VASP was used with PBEsol to calculate reflectance at 589 nm and formation energy. The calculations cover 9 crystals of space group Pm. The table below gives the results.

```
crystal       reflectance at 589 nm (%)  formation energy (eV/atom)
AlGa4In3Sb8                       45.98                      -0.073
Si3Sn3P8                          44.80                       0.131
AlGa4In3As8                       39.88                      -0.252
AlGa4In3P8                        35.49                      -0.327
AlGa4In3N8                        20.98                      -0.449
ZnGa2In2CdO8                      15.44                      -1.658
Si5SnN8                           14.95                      -0.932
ZnGa2In2CuO8                      14.94                      -1.563
MgZnGa2In2O8                      14.41                      -1.921
```

The reflectance at 589 nm ranges from 14.41 % for MgZnGa2In2O8 to 45.98 % for AlGa4In3Sb8. As a rule, the reflectance at 589 nm is higher in crystals whose formation energy is higher. Compare Si3Sn3P8 with AlGa4In3Sb8. The formation energy is 0.131 eV/atom for Si3Sn3P8 and -0.073 eV/atom for AlGa4In3Sb8, so it is higher for Si3Sn3P8. The reflectance at 589 nm is 44.80 % for Si3Sn3P8 and 45.98 % for AlGa4In3Sb8, which is lower for Si3Sn3P8. The 3 crystals that contain oxygen have a mean reflectance at 589 nm of 14.93 %. The other crystals have a mean reflectance at 589 nm of 33.68 %. The series AlGa4In3N8 20.98 %, AlGa4In3P8 35.49 %, AlGa4In3As8 39.88 %, AlGa4In3Sb8 45.98 % replaces one element by the next one down its group. Each step raises the reflectance at 589 nm.